## Calculated elastic constant C11 and transverse speed of sound for crystals that contain indium

7 crystals that contain indium were calculated with LDA in SIESTA. The table gives their elastic constant C11 and transverse speed of sound.

| crystal | structure | C11 (GPa) | transverse speed of sound (km/s) |
|---|---|---|---|
| Cs2InAgCl6 | Fm-3m | 70 | 1.9 |
| InCuO2 | P6_3/mmc | 186 | 2.2 |
| InN | rock salt | 302 | 3.6 |
| GaInSb2 | P3m1 | 85 | 2.1 |
| GaInP2 | R3m | 135 | 3.0 |
| Al2InAs3 | I-4m2 | 128 | 2.9 |
| GaInAs2 | R3m | 114 | 2.5 |

Where the transverse speed of sound is higher, the elastic constant C11 is usually higher too. The trend breaks for Al2InAs3 and InCuO2. Although the transverse speed of sound of Al2InAs3 is higher, at 2.9 km/s against 2.2 km/s, its elastic constant C11 of 128 GPa is lower than the 186 GPa of InCuO2. The transverse speed of sound ranges from 1.9 km/s for Cs2InAgCl6 to 3.6 km/s for InN.